**Point defects in crystals that contain zinc: substitution energy and maximum gap near the Fermi level**

We calculate the substitution energy and maximum gap near the Fermi level of 13 point defects in crystals that contain zinc with PBEsol, using GPAW 26.7.0, and collect the results in the table below.

| crystal | crystal structure | defect | substitution energy (eV) | max. gap near the Fermi level (eV) |
|---|---|---|---|---|
| ZnCdSeS | P3m1 | Cu-doped, cell of 36 atoms | 1.527 | 0.535 |
| ZnSnO3 | R-3 | Bi-doped, cell of 40 atoms | 2.719 | 0.718 |
| Sr2ZnN2 | I4/mmm | Ag-doped, cell of 25 atoms | 1.369 | 0.824 |
| Li4Zn4As3P | P-43m | Al-doped, cell of 24 atoms | 0.845 | 0.851 |
| ZnGeP2 | I-42d | Ag-doped, cell of 40 atoms | 1.430 | 0.941 |
| ZnSiAs2 | I-42d | Ga-doped, cell of 32 atoms | 0.177 | 1.061 |
| Zn3HgS4 | P-4m2 | Cu-doped, +1.2% biaxial strain in the (001) plane, cell of 32 atoms | 0.382 | 1.124 |
| Zn6TeSeS4 | R3 | Ag-doped, cell of 24 atoms | 1.874 | 1.385 |
| Mg3Zn5O8 | Pm | Y-doped, cell of 32 atoms | -0.809 | 1.461 |
| Zn2SeS | P-4m2 | P-doped, −0.8% biaxial strain in the (001) plane, cell of 32 atoms | 1.893 | 1.484 |
| Zn6SeS5 | P3m1 | As-doped, cell of 36 atoms | 2.594 | 1.489 |
| ZnS | P6_3mc | Al-doped, cell of 36 atoms | 1.168 | 1.921 |
| ZnAlGaS4 | I-4 | B-doped, cell of 35 atoms | 3.177 | 2.608 |

The substitution energy does not follow the maximum gap near the Fermi level in any clear way here. The defect energies assume neutral defects and atoms exchanged with the pure elements.